Listed below are 7 crystals of space group R-3m with their lattice parameter a and Fermi velocity, as obtained from MS-B86bl calculations in VASP.

| crystal | a (Å) | mean Fermi velocity (×10⁵ m/s) |
|---|---|---|
| Nb2AlN | 2.982 | 2.7 |
| Ti2AlN | 2.991 | 3.5 |
| NiAu | 2.792 | 3.9 |
| Zr2AlN | 3.241 | 4.8 |
| Hf2AlN | 3.173 | 5.3 |
| AuPt | 2.805 | 6.4 |
| AgAu | 2.894 | 13.5 |

In this set, the lattice parameter a shows no clear dependence on the Fermi velocity.